### Degree of spin polarisation near the Fermi level, density of states near the Fermi level and net spin moment per atom for a set of crystals of three elements

The following table gathers calculated degree of spin polarisation near the Fermi level, density of states near the Fermi level and net spin moment per atom for 6 crystals of three elements. The calculations were performed in GPAW at the LDA level. The calculations start from structures that had been relaxed with rev-vdW-DF2. The column giving the mean atomic mass is derived from the formula, not from the calculations.

| crystal | mean atomic mass (u) | degree of spin polarisation (%) | DOS within 0.2 eV of the Fermi level (states/eV per atom) | net moment per atom (μB) |
|---|---|---|---|---|
| MoPI (P-6m2) | 84.6 | 50 | 0.96 | 0.31 |
| Mn2BiP2 (P6_3/mmc) | 76.2 | 47 | 0.79 | 0.85 |
| Mn2SbP2 (P6_3/mmc) | 58.7 | 19 | 0.70 | 0.75 |
| NbFeTe4 (P2/m) | 109.9 | 25 | 0.63 | 0.14 |
| NbFeS4 (P2/m) | 46.2 | 34 | 0.58 | 0.14 |
| NbFeSe4 (P2/m) | 77.4 | 44 | 0.54 | 0.13 |

At 0.96 states/eV per atom, the density of states near the Fermi level of MoPI is the highest in the table, whereas that of NbFeSe4, at 0.54 states/eV per atom, is the lowest. In most cases, the crystal with the higher density of states near the Fermi level of a given pair is also the one with the larger net spin moment per atom. Compare MoPI with Mn2BiP2. With 0.96 states/eV per atom against 0.79 states/eV per atom, MoPI has a higher density of states near the Fermi level, yet its net spin moment per atom of 0.31 μB is smaller than the 0.85 μB of Mn2BiP2. Those crystals that contain niobium, 3 in number, average 0.58 states/eV per atom in density of states near the Fermi level, whereas the rest average 0.82 states/eV per atom. No monotonic trend in density of states near the Fermi level is seen in the series NbFeS4 0.58 states/eV per atom, NbFeSe4 0.54 states/eV per atom, NbFeTe4 0.63 states/eV per atom, although only one element changes, moving down its group.